## Calculated density of states near the Fermi level and maximum atomic spin moment for films that contain titanium

This table gathers the density of states near the Fermi level and maximum atomic spin moment of 6 films that contain titanium, all computed at the r2SCAN level with the unnamed code.

| crystal | crystal structure | film | DOS within 0.2 eV of the Fermi level (states/eV per atom) | max. spin moment of an atom (μB) |
|---|---|---|---|---|
| TiNbO4(100) | I-4m2 | 5.9 Å | 0.178 | 0.2 |
| Zr2TiVSi4(100) | – | 8 Å, V at the surface | 0.490 | 1.9 |
| Ti3V10Cr2C10(11-20) | – | 7 Å, Cr at the surface | 0.525 | 2.2 |
| Ti3V10Mo2C10(11-20) | – | 7 Å, Mo at the surface | 0.528 | 0.8 |
| Ti4GaSn(10-10) | – | 8 Å, Sn at the surface | 0.860 | 0.5 |
| Ti3Ni2Mo5(010) | – | 12 Å, Ni at the surface | 0.968 | 0.6 |

The maximum atomic spin moment does not appear to follow the density of states near the Fermi level in any recognisable way here. A close match in density of states near the Fermi level does not guarantee a close match in maximum atomic spin moment. Ti3V10Cr2C10(11-20) and Ti3V10Mo2C10(11-20) lie at 0.525 states/eV per atom and 0.528 states/eV per atom in the one, yet at 2.2 μB and 0.8 μB in the other. The spread in density of states near the Fermi level is bounded by TiNbO4(100), at 0.178 states/eV per atom, and Ti3Ni2Mo5(010), at 0.968 states/eV per atom.